Density and volume per atom of crystals that contain ruthenium

Calculations with PBE in VASP give the density and volume per atom of the 10 crystals that contain ruthenium listed in the table below. The mean atomic mass in the table is not a result of the calculations. It follows directly from the formula.

| crystal | density (g/cm³) | mean atomic mass (u) | volume per atom (Å³) |
|---|---|---|---|
| RuH2Cl (P1) | 5.51 | 35 | 10.43 |
| RuC5 (P6/mmm) | 4.82 | 27 | 9.25 |
| RuAs3 (Fm-3m) | 8.18 | 81 | 16.53 |
| Ti4Ru (Im-3m) | 4.94 | 59 | 19.66 |
| RuAs3 (Cu3Au type) | 7.97 | 81 | 16.98 |
| Co2Ru (P6_3/mmc) | 10.18 | 73 | 11.91 |
| CsRu3 (P6_3/mmc) | 6.28 | 109 | 28.85 |
| RuAs3 (Cmcm) | 5.93 | 81 | 22.82 |
| RuSn3 (Fm-3m) | 8.69 | 114 | 21.83 |
| Ta5Ru (P-6m2) | 15.63 | 168 | 17.81 |

The volume per atom spans a range from 9.25 Å³ for RuC5 up to 28.85 Å³ for CsRu3. Crystals with a larger volume per atom tend to have a higher mean atomic mass as well, though the rule is not without exceptions. Exceptions exist, and Ti4Ru and RuAs3 (Fm-3m) provide one. Although Ti4Ru has the larger volume per atom of the two, 19.66 Å³ against 16.53 Å³, its mean atomic mass of 59 u is lower than that of RuAs3 (Fm-3m), 81 u.